**Numerical results for crystals of space group Fm-3m that contain fluorine: lattice parameter a, elastic constant C11 and elastic constant C44**

The table lists the calculated lattice parameter a, elastic constant C11 and elastic constant C44 of 8 crystals of space group Fm-3m that contain fluorine. All values were obtained with MACE-MPA-0 in MACE.

| crystal | a (Å) | C11 (GPa) | C44 (GPa) |
|---|---|---|---|
| ZrNiF6 | 8.09 | 194.5 | 21.79 |
| ZrCoF6 | 8.18 | 163.7 | 13.57 |
| ZrZnF6 | 8.19 | 159.3 | 17.03 |
| ZrMnF6 | 8.36 | 173.8 | 10.79 |
| K2NaCrF6 | 8.49 | 80.7 | 22.90 |
| Cs2NaCrF6 | 8.91 | 52.9 | 24.09 |
| Cs2NaMoF6 | 9.08 | 59.2 | 23.69 |
| Cs2TlMoF6 | 9.68 | 56.0 | 3.48 |

In the table, the elastic constant C11 of ZrNiF6 (194.5 GPa) is the highest, and that of Cs2NaCrF6 (52.9 GPa) the lowest. Crystals with a larger lattice parameter a tend to have a lower elastic constant C11.

Compared with ZrCoF6, ZrMnF6 has a larger lattice parameter a (8.36 Å against 8.18 Å) but an elastic constant C11 that is higher (173.8 GPa against 163.7 GPa). This pair runs against the tendency. For the 4 crystals that contain zirconium, the mean elastic constant C11 is 172.8 GPa. The remaining entries average 62.2 GPa.